We calculated the maximum atomic spin moment and gap between filled and empty levels of 20 point defects in crystals that contain oxygen with PBEsol, using the unnamed code. The table collects the results.

```
crystal   crystal structure                                                                      defect  max. spin moment of an atom (μB)  gap between filled and empty levels (eV)
ScFeO3                  R32                                                Sc vacancy, cell of 39 atoms                              3.48                                     0.450
AlPO4                   I-4  Cu interstitial, −1.5% biaxial strain in the (001) plane, cell of 49 atoms                              0.21                                     0.310
MgMn4O6                 P-1                                            F interstitial, cell of 34 atoms                              3.69                                     0.426
ZrO2                 Pca2_1                                                   N-doped, cell of 24 atoms                              0.58                                     0.780
Li3TaO4              Pmn2_1                                                Ta vacancy, cell of 31 atoms                              0.32                                     0.704
ScInCdO4                R3m                                     far pair of N dopants, cell of 28 atoms                              0.56                                     0.000
KTaO3      cubic perovskite                                                                     8.33% N                              0.48                                     0.000
MgV2O6                 Amm2                                                   P-doped, cell of 36 atoms                              0.29                                     0.104
CaCO3                  R-3c                                                   F-doped, cell of 40 atoms                              0.23                                     0.474
La2O3                  C2/m                           25% Ba, −4.5% biaxial strain in the (11-20) plane                              0.26                                     0.000
BeO                P4_2/mnm                                                   P-doped, cell of 32 atoms                              0.29                                     0.578
HfO2               P4_2/nmc                                                  Bi-doped, cell of 48 atoms                              0.14                                     0.099
Si2N2O               Cmc2_1                                    far pair of Nb dopants, cell of 40 atoms                              0.45                                     0.250
Ga2O3                  R-3c                                                                     4.17% N                              0.53                                     0.528
SiGeO4                 P2_1                                                   N-doped, cell of 24 atoms                              0.53                                     0.913
SrTiO3     cubic perovskite                                                                      25% Gd                              6.54                                     0.000
Y2Si2O7                C2/m                                                   V-doped, cell of 33 atoms                              0.74                                     0.128
AlFeO3                  R32                                                  Mn-doped, cell of 40 atoms                              3.40                                     0.000
In2Ge2O7               C2/m                                                   B-doped, cell of 33 atoms                              0.36                                     0.309
InHO2                Pmn2_1                                            F interstitial, cell of 33 atoms                              0.29                                     0.629
```

Between the maximum atomic spin moment and the gap between filled and empty levels there is no clear pattern here.